Using r2SCAN+rVV10 as implemented in VASP, we obtain the densities of states near the Fermi level of 10 crystals of two elements, shown in the table. All crystal structures are relaxed beforehand with r2SCAN. Unlike the other columns, the mean atomic mass comes directly from the formula rather than from the calculations.

| crystal | structure | mean atomic mass (u) | DOS within 0.2 eV of the Fermi level (states/eV per atom) |
|---|---|---|---|
| Cu3Ag | Cu3Au type | 75 | 0.30 |
| IrW | Cmmm | 188 | 0.70 |
| IrRu7 | P-6m2 | 112 | 0.75 |
| ZrSi2 | Cmcm | 49 | 0.22 |
| NbNi3 | Pmmn | 67 | 0.62 |
| TaN | P-62m | 97 | 0.09 |
| NbN | wurtzite | 53 | 0.25 |
| W2Mo3 | Fmmm | 131 | 0.49 |
| AlPt | P2_13 | 111 | 0.20 |
| CoNi2 | CdI2 type | 59 | 1.01 |

Across the table, the mean atomic mass does not follow the density of states near the Fermi level in any clear way. CoNi2 has the highest density of states near the Fermi level in the table (1.01 states/eV per atom), and TaN has the lowest density of states near the Fermi level (0.09 states/eV per atom).